The table below lists the maximum zone-centre phonon frequency without LO shift, elastic constant C11 and elastic constant C13 of 8 crystals of three elements, all calculated with SevenNet-l3i5 in SevenNet.

```
crystal   structure  max. phonon at Γ, no LO shift (cm⁻¹)  C11 (GPa)  C13 (GPa)
Ga4InAs5      I-4m2                                   239      98.53      43.14
TiAlP2        P-4m2                                   377     131.00      82.57
ZrSiC2         P3m1                                   808     235.97      86.13
MnCdO2         R-3m                                   411     175.58      89.02
Pd8SiGe3      P-6m2                                   277     188.01     120.37
Co9PdPt2     P4/mmm                                   247     273.69     155.37
NiPtRu2      P4/mmm                                   201     287.98     180.50
NiIrGe     P6_3/mmc                                   285     327.80     183.31
```

In most of the table, the elastic constant C13 grows with the elastic constant C11, so that a higher elastic constant C11 tends to come with a higher elastic constant C13. ZrSiC2 and MnCdO2 go against this. Although ZrSiC2 has the higher elastic constant C11 of the two (235.97 GPa and 175.58 GPa), its elastic constant C13 of 86.13 GPa is lower than the 89.02 GPa of MnCdO2. Of all the crystals in the table, NiIrGe has the highest elastic constant C11, 327.80 GPa, and Ga4InAs5 the lowest, 98.53 GPa.